Crystals that contain oxygen: effective electron mass, effective hole mass and band gap

Calculations with SCAN in VASP 6.6.1 supply the effective electron mass, effective hole mass and band gap of 6 crystals that contain oxygen, and these values make up the table below. It should be mentioned that the crystal structures had been relaxed with PBEsol before these values were calculated.

```
crystal,electron mass (mₑ),hole mass (mₑ),band gap (eV)
Sr2MoPbO6 (Fm-3m),1.725,0.286,0.60
VPb2BiO6 (Amm2),0.761,0.787,1.42
Ba3HfTi2O9 (P-3m1),0.665,1.153,2.57
CaLi2SiO4 (I-42m),0.500,2.181,6.12
AlInO3 (R3c),0.309,2.748,3.03
Na2MoSnO6 (R-3),0.957,3.084,2.70
```

A larger effective electron mass is generally accompanied by a smaller band gap in this table. One exception is CaLi2SiO4. Its effective electron mass of 0.500 mₑ exceeds the 0.309 mₑ of AlInO3, while its band gap, at 6.12 eV, is larger than that of AlInO3, at 3.03 eV. The largest band gap in the table belongs to CaLi2SiO4 (6.12 eV), the smallest to Sr2MoPbO6 (0.60 eV).